Calculated mean nearest-neighbour distance and density, crystals of space group I4/mcm

The mean nearest-neighbour distance and density given here for 14 crystals of space group I4/mcm came from PET-OMAD-S calculations run in UPET. The mean atomic mass was worked out from the formula and was not part of the computed results.

| crystal | mean nearest-neighbour distance (Å) | mean atomic mass (u) | density (g/cm³) |
|---|---|---|---|
| In5Bi3 | 3.19 | 150.13 | 8.9 |
| TlAgI2 | 3.01 | 141.51 | 7.4 |
| InAgI2 | 3.00 | 119.12 | 6.3 |
| PdPb2 | 2.94 | 173.61 | 12.6 |
| In2Ag | 2.89 | 112.50 | 8.6 |
| RhPb2 | 2.89 | 172.44 | 13.2 |
| ZnGeTe2 | 2.86 | 98.30 | 6.7 |
| Ba5Ge3H | 2.81 | 100.62 | 5.2 |
| Hf2Rh | 2.75 | 153.30 | 13.5 |
| In2Cu | 2.75 | 97.73 | 8.4 |
| Ta2Co | 2.54 | 140.28 | 15.5 |
| NaPdPSe4 | 2.39 | 68.04 | 4.4 |
| V5PbB2 | 2.21 | 60.44 | 7.9 |
| KAuF4 | 2.06 | 52.01 | 5.0 |

In most pairs of crystals, the one with the larger mean nearest-neighbour distance also had the higher mean atomic mass. An example that did not follow was InAgI2 against Hf2Rh. The mean nearest-neighbour distance was 3.00 Å for InAgI2 and 2.75 Å for Hf2Rh, yet the mean atomic mass of InAgI2 (119.12 u) was lower than that of Hf2Rh (153.30 u). Another exception was found for ZnGeTe2, which had a larger mean nearest-neighbour distance than Ta2Co (2.86 Å and 2.54 Å) but a mean atomic mass that was lower (98.30 u and 140.28 u). Although RhPb2 and ZnGeTe2 were close in mean nearest-neighbour distance, at 2.89 Å and 2.86 Å, their mean atomic masses of 172.44 u and 98.30 u were clearly apart. In5Bi3 came out with the largest mean nearest-neighbour distance (3.19 Å), while KAuF4 had the smallest (2.06 Å).